This entry collects 8 titanium-doped crystals. For each one, the density of states near the Fermi level, change in volume per atom and substitution energy were calculated with PBEsol, and the runs were done in VASP 6.6.1.

```
crystal   crystal structure                                                                defect  DOS within 0.4 eV of the Fermi level (states/eV per atom)  change in volume (%)  substitution energy (eV)
Zr3HfN4               Pm-3m                                            Ti-doped, cell of 32 atoms                                                       0.31                 -0.81                       0.4
TaCo6Mo              P4/mmm                                            Ti-doped, cell of 32 atoms                                                       0.96                 -0.69                      -0.3
CuRh2Se4             spinel                                            Ti-doped, cell of 28 atoms                                                       0.38                 -0.15                      -2.4
W2MoN3                P-6m2                                            Ti-doped, cell of 24 atoms                                                       0.43                 -0.69                      -4.1
Lu2Al8Co             P4/mmm                                            Ti-doped, cell of 33 atoms                                                       0.33                 -1.89                       0.3
LiSc2Pt             Heusler                                            Ti-doped, cell of 32 atoms                                                       0.69                 -0.91                       0.8
NbB2                 P6/mmm  Ti-doped, +1.2% biaxial strain in the (0001) plane, cell of 24 atoms                                                       0.31                 -0.63                      -1.1
Hf4C3N                Pm-3m                                            Ti-doped, cell of 32 atoms                                                       0.20                 -0.98                       0.6
```

The highest substitution energy in the table belongs to Ti-doped LiSc2Pt, at 0.8 eV. At the other end, Ti-doped W2MoN3 has the lowest substitution energy, at -4.1 eV. The change in volume per atom mostly runs against the substitution energy. Crystals whose substitution energy is higher generally show a smaller change in volume per atom. Ti-doped LiSc2Pt runs against this trend. Its substitution energy is higher than that of Ti-doped Lu2Al8Co (0.8 eV against 0.3 eV), yet its change in volume per atom is larger (-0.91 % against -1.89 %). For the defect energies, the defects are neutral and the reference for exchanged atoms is the pure elements.